## Sheets that contain tellurium: layer spacing and mean nearest-neighbour distance

The table below lists the layer spacing and mean nearest-neighbour distance of 6 sheets that contain tellurium, calculated with PBE+D3 in VASP.

```
crystal	form	layer spacing (Å)	mean nearest-neighbour distance (Å)
Bi2Te3	2 layers	10.1944	3.112
BiSbTe3	parallel, Te over Sb	10.5805	3.070
Bi2Te2Se	3 layers	10.0934	3.068
BiTeCl	2 layers	6.3237	2.981
Sb2TeSe2	3 layers	9.7723	2.922
Cu2TeS	2 layers	5.5902	2.376
```

The mean nearest-neighbour distance ranges from 2.376 Å for Cu2TeS to 3.112 Å for Bi2Te3. Crystals with a larger layer spacing tend to have a larger mean nearest-neighbour distance as well. The tendency does not hold for BiSbTe3 and Bi2Te3. Although the layer spacing of BiSbTe3 is larger (10.5805 Å, compared with 10.1944 Å), its mean nearest-neighbour distance of 3.070 Å is smaller than the 3.112 Å of Bi2Te3.